This table reports the volume per atom and density of 12 crystals of space group Cm, calculated with PET-MAD-S 1.6 using UPET 0.3.1. As for the mean atomic mass, it is fixed by the formula and does not depend on the calculations.

| crystal | mean atomic mass (u) | volume per atom (Å³) | density (g/cm³) |
|---|---|---|---|
| In6AsP5 | 76.56 | 26.162 | 4.9 |
| AlGa3Sb2As2 | 78.69 | 25.994 | 5.0 |
| Ga2In3Sb2P3 | 82.03 | 26.943 | 5.1 |
| Ge5C3 | 49.90 | 14.496 | 5.7 |
| Ga2AsN | 57.09 | 16.403 | 5.8 |
| Zn2Sn2Te3Se | 103.74 | 27.826 | 6.2 |
| ScAlGaInN4 | 39.06 | 10.316 | 6.3 |
| In5BN6 | 55.75 | 13.815 | 6.7 |
| In4Ag5Sn | 111.73 | 21.421 | 8.7 |
| Hf2Nb2Mo2C5 | 72.25 | 12.255 | 9.8 |
| Hf2NbVN4 | 69.61 | 10.841 | 10.7 |
| TaNb5Bi6 | 158.28 | 23.006 | 11.4 |

- Among these crystals, Zn2Sn2Te3Se has the largest volume per atom, 27.826 Å³, and ScAlGaInN4 the smallest volume per atom, 10.316 Å³.
- There is a general tendency for the volume per atom to be larger where the mean atomic mass is higher.
- An exception is In4Ag5Sn: its mean atomic mass (111.73 u) is higher than that of In6AsP5 (76.56 u), yet its volume per atom, 21.421 Å³, is smaller than that of In6AsP5 (26.162 Å³).
- A further counterexample is given by Hf2NbVN4 relative to Ge5C3. Here the higher mean atomic mass belongs to Hf2NbVN4 (69.61 u vs. 49.90 u), and yet Hf2NbVN4 has a smaller volume per atom, 10.841 Å³ as opposed to 14.496 Å³.
- On average, crystals that contain nitrogen (4 of them) show a volume per atom of 12.844 Å³, and the others one of 22.263 Å³.